**Computed minimum direct gaps across crystals of two elements**

This page gives calculated minimum direct gaps for 15 crystals of two elements. The calculations were done in VASP at the TPSS level. All geometries were relaxed with PBE+D3(BJ) beforehand. The mean atomic mass is not a calculated result. It follows directly from the formula.

```
crystal	minimum direct gap (eV)	mean atomic mass (u)
Bi2Te3 (R-3m)	0.290	160.2
InTe (P6_3/mmc)	0.388	121.2
Sb2Te3 (Pnma)	0.470	125.3
HfSe2 (CdI2 type)	1.447	112.1
MoSe2 (P6_3/mmc)	1.465	84.6
ZrS2 (CdI2 type)	1.486	51.8
SnS2 (P6_3mc)	1.529	60.9
MoSe2 (R3m)	1.548	84.6
WSe2 (P6_3/mmc)	1.583	113.9
MoS2 (P6_3/mmc)	1.715	53.4
WS2 (P6_3/mmc)	1.832	82.7
HfS2 (CdI2 type)	1.862	80.9
SnS2 (CdI2 type)	1.869	60.9
WS2 (R3m)	1.954	82.7
AlCl3 (C2/m)	5.523	33.3
```

There is a rough trend that the minimum direct gap is smaller where the mean atomic mass is higher. WS2 (R3m) and ZrS2 go the other way. Although the mean atomic mass of WS2 (R3m) (82.7 u) is higher than that of ZrS2 (51.8 u), the minimum direct gap of WS2 (R3m) (1.954 eV) is larger than that of ZrS2 (1.486 eV). The largest minimum direct gap in the table belongs to AlCl3 (5.523 eV), the smallest minimum direct gap to Bi2Te3 (0.290 eV).